Each of the 9 single layers in the table has its electron affinity, band gap and ionisation energy from a calculation with LDA, run in GPAW. Before these calculations, all structures were relaxed with a different method, HSE06+D3.

```
crystal   electron affinity (eV)  band gap (eV)  ionisation energy (eV)
CaCl2O4                     1.42           3.22                     4.6
AsSe2                       3.45           1.75                     5.2
InS                         4.77           1.57                     6.3
SiBiTe3                     3.99           1.34                     5.3
PdPt3S8                     5.26           1.24                     6.5
SbSe2                       4.06           1.02                     5.1
As2Te2S                     4.28           0.83                     5.1
InSiTe3                     4.65           0.78                     5.4
Sb2Te2Se                    4.50           0.59                     5.1
```

The electron affinity ranges from 1.42 eV for CaCl2O4 to 5.26 eV for PdPt3S8. The electron affinity and the ionisation energy tend to rise together: a larger electron affinity usually comes with a higher ionisation energy. Sb2Te2Se and SiBiTe3 go against the tendency. With 4.50 eV against 3.99 eV, the electron affinity of Sb2Te2Se is larger, while its ionisation energy, 5.1 eV, is lower than that of SiBiTe3, 5.3 eV. A mean electron affinity of 4.77 eV holds for the 3 crystals that contain sulfur, against 3.68 eV for the rest.